Calculated surface energy, electron affinity, ionisation energy and band gap for films with (10-10) faces

Calculations with PBE in Quantum ESPRESSO give the surface energy, electron affinity, ionisation energy and band gap of the 6 films with (10-10) faces shown in the table.

| crystal | crystal structure | film | surface energy (J/m²) | electron affinity (eV) | ionisation energy (eV) | band gap (eV) |
|---|---|---|---|---|---|---|
| LiI(10-10) | wurtzite | 11.9 Å | 0.112 | 2.18 | 6.6 | 4.39 |
| CdS(10-10) | P6_3mc | 7.3 Å | 0.373 | 4.45 | 5.8 | 1.37 |
| AlN(10-10) | wurtzite | 10.9 Å | 2.116 | 3.01 | 5.6 | 2.62 |
| MgO(10-10) | P6_3/mmc | 15.2 Å | 1.072 | 2.18 | 5.3 | 3.09 |
| TiSiC2(10-10) | P6_3mc | 8.4 Å | 1.867 | 4.29 | 4.9 | 0.64 |
| InSb(10-10) | wurtzite | 4.1 Å | 0.275 | 3.75 | 4.8 | 1.09 |

In general, the larger the electron affinity, the smaller the band gap, although the trend is not strict. Compare CdS(10-10) and TiSiC2(10-10): the electron affinity is 4.45 eV for CdS(10-10) and 4.29 eV for TiSiC2(10-10), so CdS(10-10) has the larger electron affinity. Its band gap, however, is larger: 1.37 eV against 0.64 eV. The band gap is largest for LiI(10-10) and smallest for TiSiC2(10-10), at 4.39 eV and 0.64 eV respectively.